I calculated the density of states near the Fermi level and Fermi velocity of 15 elemental crystals with r2SCAN in VASP 6.6.1. The results are in the table. These values rest on structures relaxed with PBEsol.

```
crystal        DOS within 0.2 eV of the Fermi level (states/eV per atom)  mean Fermi velocity (×10⁵ m/s)
Tb (hcp)                                                             2.4                           1.417
Ce (hcp)                                                             2.1                           3.095
Pd (P6_3/mmc)                                                        2.1                           2.441
Y (hcp)                                                              1.8                           2.853
Sc (R-3m)                                                            1.8                           2.213
Tc (hcp)                                                             0.9                           5.372
Zr (hcp)                                                             0.8                           3.419
Co (hcp)                                                             0.8                           3.728
Ru (hcp)                                                             0.7                           7.285
Co (P6_3/mmc)                                                        0.7                           4.081
Tl (hcp)                                                             0.4                          12.858
Al (P6_3/mmc)                                                        0.4                          13.730
Ag (hcp)                                                             0.3                          13.703
Ag (R-3m)                                                            0.3                          13.978
Ag (P6_3/mmc)                                                        0.3                          14.372
```

The Fermi velocity and the density of states near the Fermi level mostly run opposite: where the Fermi velocity is higher, the density of states near the Fermi level tends to be lower. Not every pair follows the tendency. Ce has a higher Fermi velocity than Sc (3.095 ×10⁵ m/s against 2.213 ×10⁵ m/s), yet its density of states near the Fermi level of 2.1 states/eV per atom is higher than the 1.8 states/eV per atom of Sc. Of the crystals, 3 contain silver. Their mean Fermi velocity is 14.018 ×10⁵ m/s, that of the others 5.208 ×10⁵ m/s.